This step of the workflow collects the elastic constant C13, shear modulus and elastic constant C44 of 8 crystals of space group P6_3mc, each calculated with MACE-MPA-0 using MACE 0.3.16.

| crystal | C13 (GPa) | shear modulus (GPa) | C44 (GPa) |
|---|---|---|---|
| Zn2HgS3 | 37.4 | 23.1 | 19 |
| NbCrAlC | 119.1 | 96.9 | 113 |
| NdAuPb | 40.0 | 34.0 | 41 |
| CaIn2SbP | 33.1 | 19.5 | 22 |
| MgZn2O3 | 91.0 | 42.3 | 39 |
| HfSiC2 | 113.3 | 26.4 | 11 |
| TiAlMoC | 120.9 | 105.9 | 111 |
| ZnS | 38.9 | 30.9 | 26 |

The elastic constant C13 mostly follows the shear modulus, so that a higher shear modulus tends to come with a higher elastic constant C13. HfSiC2 and NdAuPb are one counterexample. The shear modulus of NdAuPb (34.0 GPa) is higher than that of HfSiC2 (26.4 GPa), but the elastic constant C13 of NdAuPb (40.0 GPa) is lower than that of HfSiC2 (113.3 GPa).